## Computed maximum shift of a host atom and outward shift of the neighbours for a set of oxygen vacancies

Listed below are maximum shift of a host atom and outward shift of the neighbours for 14 oxygen vacancies. None of the values is measured, since all come from SevenNet-l3i5 calculations in SevenNet.

| crystal | crystal structure | defect | max. shift of a host atom (Å) | mean outward shift of neighbours (Å) |
|---|---|---|---|---|
| SiGe2SnO8 | Cmmm | O vacancy (next to 2 Ge and 1 Sn), cell of 23 atoms | 0.77 | -0.208 |
| GeSnO4 | I4_1md | O vacancy (next to 1 Ge and 2 Sn), cell of 35 atoms | 0.67 | -0.153 |
| Al3InO6 | R3 | O vacancy (4-fold site), cell of 39 atoms | 0.60 | -0.045 |
| ScMnAsO | P4/nmm | O vacancy, cell of 31 atoms | 0.35 | 0.338 |
| Ba2SrTi3O9 | P4mm | O vacancy (site 4 of 6), cell of 29 atoms | 0.34 | 0.344 |
| TiSi2O6 | C222 | O vacancy (next to 1 Si and 1 Ti), cell of 35 atoms | 0.34 | -0.278 |
| BiSbAs2O10 | P-1 | O vacancy (site 3 of 5), cell of 27 atoms | 0.34 | 0.127 |
| HfTiO4 | P2_1 | O vacancy (site 4 of 4), cell of 23 atoms | 0.28 | 0.100 |
| Na2SeO | P4/mmm | O vacancy, cell of 31 atoms | 0.27 | 0.159 |
| BiAsO4 | P2_1/c | O vacancy (site 3 of 4), cell of 23 atoms | 0.23 | -0.210 |
| MgZnO2 | R-3m | O vacancy, −3% biaxial strain in the (0001) plane, cell of 27 atoms | 0.22 | -0.086 |
| MgAlGaO4 | R3m | O vacancy (next to 3 Ga), cell of 27 atoms | 0.21 | -0.205 |
| RuO2 | P4_2/mnm | O vacancy, cell of 23 atoms | 0.12 | -0.059 |
| Ir2RuWO8 | Cmmm | O vacancy (next to 2 Ir and 1 Ru), cell of 23 atoms | 0.09 | -0.035 |

Within this table, the outward shift of the neighbours and the maximum shift of a host atom show no evident correlation. The outward shift of the neighbours ranges from -0.278 Å for the O vacancy in TiSi2O6 to 0.344 Å for the O vacancy in Ba2SrTi3O9. With -0.208 Å and -0.205 Å, the outward shifts of the neighbours of the O vacancy in SiGe2SnO8 and the O vacancy in MgAlGaO4 are close. Their maximum shifts of a host atom of 0.77 Å and 0.21 Å are not.